HSE06 calculations with the unnamed plane-wave code were performed for 11 crystals of space group I-42m, and the resulting band gap and volume per atom are given in the table. No conclusion on whether each of these crystals can be made is drawn from these calculations. Some of them exist only as models.

| crystal | band gap (eV) | volume per atom (Å³) |
|---|---|---|
| AlGaIn2Te4 | 0.25 | 30.85 |
| AlGaIn2Se4 | 0.25 | 26.21 |
| AlGaIn2S4 | 0.47 | 23.63 |
| ZnCu2GeTe4 | 0.49 | 27.51 |
| MgCu2GeTe4 | 0.98 | 28.66 |
| Cu2HgGeS4 | 1.18 | 20.18 |
| AlCd2AgO4 | 1.37 | 14.41 |
| AlAgHg2S4 | 1.58 | 23.62 |
| AlCd2AgSe4 | 1.81 | 26.87 |
| SrCu2SiS4 | 2.62 | 20.03 |
| Ga4CN2O | 2.72 | 11.76 |

A close match in volume per atom between Cu2HgGeS4 (20.18 Å³) and SrCu2SiS4 (20.03 Å³) is not reflected in the band gap, which amounts to 1.18 eV and 2.62 eV, respectively. As a general tendency, crystals whose volume per atom is larger have a smaller band gap.

This tendency is not followed by MgCu2GeTe4 and AlGaIn2Se4. Although the volume per atom of MgCu2GeTe4 is larger (28.66 Å³ against 26.21 Å³), its band gap of 0.98 eV is larger than the 0.25 eV of AlGaIn2Se4. A mean band gap of 0.32 eV is found for the 3 crystals that contain indium, and of 1.59 eV for the others.